Calculated lattice parameter a, minimum direct gap and maximum zone-centre phonon frequency without LO shift of crystals with the rock-salt structure

For 9 crystals with the rock-salt structure, the table gives the lattice parameter a, minimum direct gap and maximum zone-centre phonon frequency without LO shift as we calculate them with LAK, using VASP 6.6.1. The column of mean atomic masses needs no calculation, since the formula fixes it.

```json
[
  {"crystal": "CsI", "a (Å)": 7.7572, "mean atomic mass (u)": 129.9, "minimum direct gap (eV)": 4.216, "max. phonon at Γ, no LO shift (cm⁻¹)": 70.3},
  {"crystal": "BaSe", "a (Å)": 6.7367, "mean atomic mass (u)": 108.2, "minimum direct gap (eV)": 2.711, "max. phonon at Γ, no LO shift (cm⁻¹)": 105.6},
  {"crystal": "CsCl", "a (Å)": 6.9635, "mean atomic mass (u)": 84.2, "minimum direct gap (eV)": 5.300, "max. phonon at Γ, no LO shift (cm⁻¹)": 115.6},
  {"crystal": "BaS", "a (Å)": 6.4748, "mean atomic mass (u)": 84.7, "minimum direct gap (eV)": 2.869, "max. phonon at Γ, no LO shift (cm⁻¹)": 146.1},
  {"crystal": "SrS", "a (Å)": 6.0764, "mean atomic mass (u)": 59.8, "minimum direct gap (eV)": 3.610, "max. phonon at Γ, no LO shift (cm⁻¹)": 185.2},
  {"crystal": "CaS", "a (Å)": 5.7336, "mean atomic mass (u)": 36.1, "minimum direct gap (eV)": 3.915, "max. phonon at Γ, no LO shift (cm⁻¹)": 234.5},
  {"crystal": "InN", "a (Å)": 4.7074, "mean atomic mass (u)": 64.4, "minimum direct gap (eV)": 1.284, "max. phonon at Γ, no LO shift (cm⁻¹)": 254.2},
  {"crystal": "CdO", "a (Å)": 4.7859, "mean atomic mass (u)": 64.2, "minimum direct gap (eV)": 1.339, "max. phonon at Γ, no LO shift (cm⁻¹)": 263.0},
  {"crystal": "MgO", "a (Å)": 4.2032, "mean atomic mass (u)": 20.2, "minimum direct gap (eV)": 5.946, "max. phonon at Γ, no LO shift (cm⁻¹)": 400.3}
]
```

- Of all entries, MgO shows the largest minimum direct gap (5.946 eV) and InN the smallest minimum direct gap (1.284 eV).
- The minimum direct gap does not follow the lattice parameter a in any clear way in this set.
- Down the group, the minimum direct gap drops step by step: CaS 3.915 eV, SrS 3.610 eV, BaS 2.869 eV.